### Calculated minimum optical phonon frequency, maximum zone-centre phonon frequency without LO shift and volume per atom for crystals of space group R-3m

Here are the minimum optical phonon frequency, maximum zone-centre phonon frequency without LO shift and volume per atom I got for 7 crystals of space group R-3m. All values were calculated in SIESTA with optB88-vdW.

| crystal | min. optical phonon at Γ (cm⁻¹) | max. phonon at Γ, no LO shift (cm⁻¹) | volume per atom (Å³) |
|---|---|---|---|
| MgCN2 | 255.2 | 2080.3 | 11.1 |
| CaCN2 | 256.2 | 2011.8 | 14.6 |
| SrCN2 | 213.6 | 1983.8 | 17.4 |
| CdCN2 | 203.2 | 1975.3 | 13.6 |
| SnCN2 | 84.6 | 1830.2 | 16.8 |
| Sr2NF | 111.8 | 435.8 | 18.9 |
| PbI2 | 17.4 | 126.4 | 43.0 |

The smallest volume per atom belonged to MgCN2 (11.1 Å³) and the largest volume per atom to PbI2 (43.0 Å³). There was a general tendency for a larger volume per atom to go with a lower maximum zone-centre phonon frequency without LO shift. This did not hold for CaCN2 compared with CdCN2. With a larger volume per atom of 14.6 Å³ against 13.6 Å³, CaCN2 still had a higher maximum zone-centre phonon frequency without LO shift, 2011.8 cm⁻¹ against 1975.3 cm⁻¹. Down one group, the volume per atom increased at each step, as the series MgCN2 11.1 Å³, CaCN2 14.6 Å³, SrCN2 17.4 Å³ showed.